For 20 films with (010) faces, the table reports minimum direct gap, electron affinity and ionisation energy as obtained from calculations with r2SCAN. These calculations were carried out in VASP 6.6.1. The crystal structures were relaxed beforehand with PBEsol.

| crystal | crystal structure | film | minimum direct gap (eV) | electron affinity (eV) | ionisation energy (eV) |
|---|---|---|---|---|---|
| ScAlGaN3(010) | Imm2 | 8.7 Å | 2.4 | 2.22 | 4.6 |
| InAlN2(010) | Pna2_1 | 13.3 Å | 1.7 | 4.03 | 5.8 |
| Sn2Sb2Te4Se(010) | Cm | 12.2 Å | 0.5 | 4.02 | 4.4 |
| Sn2TeS(010) | Cm | 6.4 Å | 0.3 | 4.10 | 4.3 |
| PdPtSe4(010) | P2_1/c | 11.8 Å | 0.5 | 4.45 | 4.7 |
| NaHO(010) | P2_1/m | 8.4 Å | 3.3 | 1.13 | 4.4 |
| ZrO2(010) | Pnma | 8.0 Å | 5.1 | 2.50 | 7.6 |
| SiGeO4(010) | Cmmm | 12.3 Å | 2.9 | 5.24 | 8.1 |
| CaMgSi(010) | Pnma | 11.0 Å | 0.4 | 3.17 | 3.5 |
| SiGeN2O(010) | Cm | 8.9 Å | 2.5 | 4.39 | 6.8 |
| K2PdO2(010) | Immm | 10.5 Å | 0.5 | 1.56 | 2.0 |
| NaLiS2(010) | C2/m | 11.4 Å | 1.7 | 3.54 | 4.9 |
| BaSeO3(010) | P2_1/m | 8.5 Å | 4.0 | 2.24 | 6.2 |
| LiC(010) | Immm | 7.2 Å | 3.2 | 3.40 | 6.4 |
| Sc3AlInN5(010) | Cm | 6.7 Å | 2.0 | 2.14 | 4.2 |
| TiO2(010) | Pbca | 4.6 Å | 3.8 | 4.71 | 8.5 |
| Cu2GeSe3(010) | Cc | 17.6 Å | 0.3 | 4.78 | 5.0 |
| Al2GaInN4(010) | – | 12 Å, Ga at the surface | 1.9 | 4.02 | 5.7 |
| PbF2(010) | Pnma | 7.7 Å | 4.9 | 1.97 | 6.9 |
| Al2B2PN3(010) | Cm | 5.4 Å | 2.3 | 2.78 | 5.1 |

Averaged over the 7 crystals that contain oxygen, the minimum direct gap is 3.2 eV. For the rest of the table the mean is 1.7 eV. Where the minimum direct gap is larger, the ionisation energy is usually higher as well. A counterexample is found in NaHO(010) and InAlN2(010). With 3.3 eV against 1.7 eV, NaHO(010) has the larger minimum direct gap. With 4.4 eV against 5.8 eV, its ionisation energy is still lower than that of InAlN2(010).